# Volume per atom, formation energy and maximum zone-centre phonon frequency without LO shift in crystals that contain silicon from calculations

I calculated the volume per atom, formation energy and maximum zone-centre phonon frequency without LO shift of 20 crystals that contain silicon with PET-MAD-S 1.6. The program used was UPET. The results are collected in the table. The calculations did not produce the mean atomic mass. It was worked out from the formula. The calculations say nothing about whether a crystal can be made. Some of the crystals in this list are only on paper.

```
crystal     structure  volume per atom (Å³)  formation energy (eV/atom)  max. phonon at Γ, no LO shift (cm⁻¹)  mean atomic mass (u)
SiPb7            P3m1                 38.50                       0.284                                 264.9                   185
Pt2SiGe        Pmc2_1                 15.81                      -0.566                                 360.1                   123
TaWSi2Ge2        C2/m                 14.67                      -0.134                                 332.6                    94
ZrHfSiGe           Pm                 17.84                      -0.839                                 338.3                    93
Ga3Pd4Si           R3                 14.50                      -0.629                                 317.7                    83
HfTa2Si6         C222                 14.79                      -0.463                                 382.0                    79
SiSn2C          P-4m2                 21.18                       0.644                                 526.1                    69
RuWSi4           C2/m                 13.21                      -0.220                                 433.2                    66
ZrTiSiGe         Pmmm                 17.01                      -0.507                                 362.3                    60
HfTi2NbSi4       Pmmm                 15.57                      -0.442                                 384.0                    60
Si6Ge7Sn          R3m                 22.37                       0.041                                 408.3                    57
Nb4Si2CN        P-3m1                 13.78                      -0.705                                 562.4                    57
Si3Sn            Fmm2                 24.76                       0.220                                 462.7                    51
Si7GeSn2         Imm2                 23.04                       0.098                                 480.3                    51
ZnSiAsP           R3m                 20.40                      -0.181                                 457.6                    50
Ti3VSi2Ge2       Pmmm                 14.74                      -0.401                                 393.3                    49
TiNbSi4          Pmma                 14.43                      -0.506                                 464.2                    42
ZrSi2Ge3N8         C2                 11.18                      -0.681                                 946.6                    34
HfSi5C6          P3m1                 11.25                      -0.236                                 916.1                    33
Si6SnC9          P3m1                 10.64                       0.468                                1239.3                    25
```

- The columns for mean atomic mass and maximum zone-centre phonon frequency without LO shift show a trend. The maximum zone-centre phonon frequency without LO shift mostly decreases as the mean atomic mass increases.
- One exception can be seen when SiSn2C is compared with Ti3VSi2Ge2. SiSn2C has the higher mean atomic mass, 69 u against 49 u. But its maximum zone-centre phonon frequency without LO shift is higher, 526.1 cm⁻¹ against 393.3 cm⁻¹.
- Likewise, Nb4Si2CN and ZnSiAsP go against the tendency. The mean atomic mass is higher for Nb4Si2CN (57 u) than for ZnSiAsP (50 u). The maximum zone-centre phonon frequency without LO shift of Nb4Si2CN (562.4 cm⁻¹) is nevertheless higher than that of ZnSiAsP (457.6 cm⁻¹).
- Among these crystals, the maximum zone-centre phonon frequency without LO shift is highest for Si6SnC9, with 1239.3 cm⁻¹. It is lowest for SiPb7, with 264.9 cm⁻¹.